# Crystals of space group Fmm2 that contain tin: calculated lattice parameter c, lattice parameter b and shear modulus

Here we compare 9 crystals of space group Fmm2 that contain tin in terms of their lattice parameter c, lattice parameter b and shear modulus. The values were computed with PET-MAD-S 1.6, using UPET.

| crystal | c (Å) | b (Å) | shear modulus (GPa) |
|---|---|---|---|
| ZnCu2SnSe2S2 | 11.198 | 7.859 | 27 |
| Ag2HgSnTe2S2 | 12.500 | 8.864 | 12 |
| Na2HgSnTe2S2 | 13.682 | 9.018 | 7 |
| Si3Sn | 10.183 | 9.677 | 33 |
| Cu12SiGeSn2 | 9.057 | 10.969 | 43 |
| Cu12Sn3Sb | 9.640 | 10.993 | 36 |
| Si9Ge2Sn | 9.755 | 11.777 | 39 |
| Si9GeSn2 | 9.957 | 11.932 | 36 |
| Li5CdAg6Sn4 | 10.340 | 12.178 | 20 |

The shear modulus is highest for Cu12SiGeSn2 (43 GPa) and lowest for Na2HgSnTe2S2 (7 GPa). There is a general tendency for the shear modulus to be lower where the lattice parameter c is larger. A counterexample is provided by ZnCu2SnSe2S2 and Li5CdAg6Sn4. With a lattice parameter c of 11.198 Å, ZnCu2SnSe2S2 lies above Li5CdAg6Sn4 at 10.340 Å, but its shear modulus, at 27 GPa, is higher than the 20 GPa found for Li5CdAg6Sn4. Averaged over the 3 crystals that contain sulfur, the shear modulus is 15 GPa, compared with 34 GPa for the remaining ones.